# Results for crystals that contain aluminium: longitudinal speed of sound, density, Poisson's ratio and volume per atom

The following 16 crystals that contain aluminium were calculated with PET-MAD-S 1.6+D3(BJ). The program was UPET 0.3.1. The table shows their longitudinal speed of sound, density, Poisson's ratio and volume per atom.

| crystal | longitudinal speed of sound (km/s) | density (g/cm³) | Poisson's ratio | volume per atom (Å³) |
|---|---|---|---|---|
| AlB2PN2 (Cm) | 8.02 | 2.272 | 0.267 | 13.11 |
| AlBPN (P3m1) | 10.35 | 3.028 | 0.206 | 11.35 |
| Al2AsP (P-4m2) | 6.55 | 3.103 | 0.256 | 21.38 |
| AlN (wurtzite) | 10.56 | 3.304 | 0.236 | 10.30 |
| Al5InAs2P4 (Cm) | 6.30 | 3.318 | 0.268 | 21.83 |
| ScAl3B2N6 (P1) | 10.84 | 3.536 | 0.263 | 9.06 |
| Al4N3F3 (C2) | 8.68 | 3.584 | 0.239 | 9.59 |
| ZnAlInS4 (I-4) | 4.77 | 3.629 | 0.272 | 21.92 |
| Al4SbAs3 (Amm2) | 5.35 | 3.907 | 0.263 | 24.15 |
| Al3In3As2P4 (Cm) | 5.35 | 4.122 | 0.282 | 23.47 |
| Y3AlGa3InN8 (Pm) | 6.18 | 5.388 | 0.354 | 14.06 |
| Al2Ga2InN5 (Cm) | 7.81 | 5.412 | 0.266 | 11.61 |
| AlGaIn3Sb5 (Cm) | 3.77 | 5.448 | 0.286 | 32.00 |
| AlGa3TlSb5 (R3m) | 3.72 | 5.780 | 0.284 | 30.15 |
| AlCdAgHgTe4 (I-4) | 3.20 | 6.146 | 0.363 | 32.36 |
| Al4RuOs (C2/m) | 6.49 | 8.119 | 0.197 | 13.61 |

- The Poisson's ratio spans a range from 0.197 for Al4RuOs to 0.363 for AlCdAgHgTe4.
- Crystals with a higher longitudinal speed of sound tend to have a lower Poisson's ratio. The rule is not strict.
- Compare ScAl3B2N6 and Al4RuOs. The longitudinal speed of sound of ScAl3B2N6 is higher, at 10.84 km/s against 6.49 km/s. Yet its Poisson's ratio is higher: 0.263 against 0.197.